# Density of states near the Fermi level and mean nearest-neighbour distance of crystals that contain silicon

We ran PBE calculations in GPAW for 15 crystals that contain silicon. The table shows the resulting density of states near the Fermi level and mean nearest-neighbour distance.

```
crystal,structure,DOS within 0.2 eV of the Fermi level (states/eV per atom),mean nearest-neighbour distance (Å)
ZrHfCu2Si4,P4mm,0.399,2.5556
NbWSi2Ge2,P4mm,0.272,2.6865
Si2As2O,I4/mmm,0.238,1.9890
HfTiSi2,P2_1/m,0.281,2.5411
CoNiRuSi6,P3m1,0.371,2.3426
K2SiPbTe4,C2/m,0.522,3.0390
Zr2TiWSi4,Pm,0.578,2.5398
RuSi2,fluorite,0.777,2.4629
CuSiP2,I-42d,0.564,2.2802
Si6GeC,Cm,0.032,2.1552
ZrSi3Ge4,Cm,0.212,2.4764
SrZrCu4Si4,P4mm,0.295,2.4909
CoCuSi2,Pmn2_1,0.399,2.2983
FeSi,rock salt,1.467,2.3670
Nb2MoSi4Ge2,Cm,0.310,2.6737
```

In density of states near the Fermi level, Si6GeC sits at the bottom with 0.032 states/eV per atom. FeSi sits at the top with 1.467 states/eV per atom. The mean nearest-neighbour distance and the density of states near the Fermi level show no clear relation in this table. CoNiRuSi6 and FeSi have nearly the same mean nearest-neighbour distance (2.3426 Å and 2.3670 Å). Their density of states near the Fermi level differs clearly: 0.371 states/eV per atom against 1.467 states/eV per atom.